**Change in volume per atom, distance to the site's neighbours and substitution energy in point defects in crystals that contain aluminium**

We use the unnamed code to calculate, with PBEsol, the change in volume per atom, distance to the site's neighbours and substitution energy of 8 point defects in crystals that contain aluminium. The table collects the results.

\begin{tabular}{lrrrrr}
\hline
crystal & crystal structure & defect & change in volume (\%) & mean distance to neighbours (Å) & substitution energy (eV) \\
\hline
AlN & wurtzite & Ge-doped, +2.4\% biaxial strain in the (0001) plane, cell of 72 atoms & 0.44 & 2.03 & 4.539 \\
Al3Ga2InAs3P3 & Cm & Si-doped, cell of 36 atoms & 0.55 & 2.43 & 1.922 \\
Al4CuW & Cmme & Li-doped, cell of 36 atoms & 0.72 & 2.60 & 0.423 \\
AlCo2Si2 & P-3m1 & Sb-doped, cell of 45 atoms & 1.75 & 2.66 & 1.685 \\
AlIn3N4 & P-43m & Cd-doped, cell of 32 atoms & 2.66 & 2.22 & 4.857 \\
GaAl3N4 & Pm & Cd-doped, cell of 32 atoms & 2.71 & 2.17 & 5.803 \\
Ti3AlC & Pm-3m & P-doped, cell of 35 atoms & 3.45 & 2.25 & 1.522 \\
BaAl2O4 & P6\_322 & S-doped, cell of 42 atoms & 4.43 & 2.24 & 3.371 \\
\hline
\end{tabular}

Crystals with a larger distance to the site's neighbours mostly have a lower substitution energy. Compare Si-doped Al3Ga2InAs3P3 and P-doped Ti3AlC. The distance to the site's neighbours of Si-doped Al3Ga2InAs3P3 is larger, 2.43 Å against 2.25 Å, but its substitution energy is higher: 1.922 eV against 1.522 eV. Splitting the table, we find a mean distance to the site's neighbours of 2.14 Å among the 3 crystals that contain nitrogen and 2.44 Å among the remaining ones. The distance to the site's neighbours is largest for Sb-doped AlCo2Si2 and smallest for Ge-doped AlN: 2.66 Å against 2.03 Å. The defect energies assume neutral defects and atoms exchanged with the pure elements.